### Crystals that contain thallium: calculated densities of states near the Fermi level

The table below lists the densities of states near the Fermi level of 7 crystals that contain thallium, which I calculated with LDA in FLEUR MaX-R8.1. All structures used here had already been relaxed with PBE. Mean atomic mass is fixed by the formula, so it is not a result of these calculations.

```
crystal   structure  DOS within 0.2 eV of the Fermi level (states/eV per atom)  mean atomic mass (u)
TlPb2        P6/mmm                                                       0.54                 206.3
TlBi2        P6/mmm                                                       0.51                 207.4
In2Tl        P6/mmm                                                       0.49                 144.7
Al2Tl     CdI2 type                                                       0.45                  86.1
CaTl3    Cu3Au type                                                       0.61                 163.3
TlCdAg2        Pmm2                                                       0.31                 133.1
TlCd3          R-3m                                                       0.34                 135.4
```

The data show a positive link between density of states near the Fermi level and mean atomic mass, although some crystals may not follow it. I find that CaTl3 and TlBi2 break the tendency. CaTl3 has the higher density of states near the Fermi level (0.61 states/eV per atom to 0.51 states/eV per atom), while its mean atomic mass, 163.3 u, is lower than that of TlBi2, 207.4 u. CaTl3 has the highest density of states near the Fermi level in the table, at 0.61 states/eV per atom, and TlCdAg2 the lowest density of states near the Fermi level, at 0.31 states/eV per atom.